**Data set of crystals of space group C2/m: mean nearest-neighbour distance and effective hole mass**

This table lists the mean nearest-neighbour distance and effective hole mass of 9 crystals of space group C2/m. All values were calculated with r2SCAN in VASP.

```
crystal    mean nearest-neighbour distance (Å)  hole mass (mₑ)
Si3Ge2                                  2.3714           0.174
TaGaO4                                  1.8925           2.685
CdPb4Te5                                3.1675           0.170
In4TeS3                                 2.5784           0.611
Li2LaAlO4                               1.8998           1.343
TaAlO4                                  1.8638           2.665
K4AgAuBi2                               3.1913           1.261
TiSi3O8                                 1.7857           1.444
Ge3PbO8                                 1.9134           1.446
```

TaGaO4 has the largest effective hole mass in the table, at 2.685 mₑ. The smallest effective hole mass belongs to CdPb4Te5, at 0.170 mₑ. Across the table, a larger effective hole mass tends to go with a smaller mean nearest-neighbour distance. TaGaO4 and TiSi3O8 go against this tendency. TaGaO4 has the larger effective hole mass of the two (2.685 mₑ against 1.444 mₑ), yet its mean nearest-neighbour distance (1.8925 Å) is larger than that of TiSi3O8 (1.7857 Å). If you separate the 5 crystals that contain oxygen from the others, their mean effective hole mass is 1.917 mₑ, against 0.554 mₑ for the remainder.